Calculated Young's modulus and heat capacity at 300 K for a set of crystals of space group I-4m2

The Young's modulus and heat capacity at 300 K of 16 crystals of space group I-4m2 were determined by PET-OMAD-S calculations in UPET and are presented below.

| crystal | Young's modulus (GPa) | isobaric heat capacity at 300 K (J/(K·mol of atoms)) |
|---|---|---|
| In2BSb2P | 71 | 23 |
| Al2GaAsP2 | 103 | 22 |
| Y2AsPO8 | 154 | 18 |
| Lu2VAsO8 | 137 | 19 |
| In3SbP2 | 61 | 23 |
| In3As2P | 69 | 23 |
| AlIn4Sb5 | 54 | 24 |
| GaIn2P3 | 88 | 23 |
| GaB2SbAs2 | 148 | 20 |
| Si5Ge | 123 | 21 |
| AlIn2P3 | 87 | 22 |
| GaIn2N3 | 162 | 19 |
| Ga3SbAs2 | 85 | 24 |
| Al3Sb2P | 80 | 22 |
| Be2CdS3 | 99 | 20 |
| Si5C | 158 | 19 |

The Young's modulus ranges from 54 GPa for AlIn4Sb5 to 162 GPa for GaIn2N3. Crystals with a higher Young's modulus tend to have a lower heat capacity at 300 K. One departure from the trend concerns GaIn2P3 and Al3Sb2P: the Young's modulus of GaIn2P3 is higher (88 GPa versus 80 GPa), yet its heat capacity at 300 K (23 J/(K·mol of atoms)) is higher than that of Al3Sb2P (22 J/(K·mol of atoms)). The mean Young's modulus is 85 GPa for the 7 crystals that contain indium and 121 GPa for all others.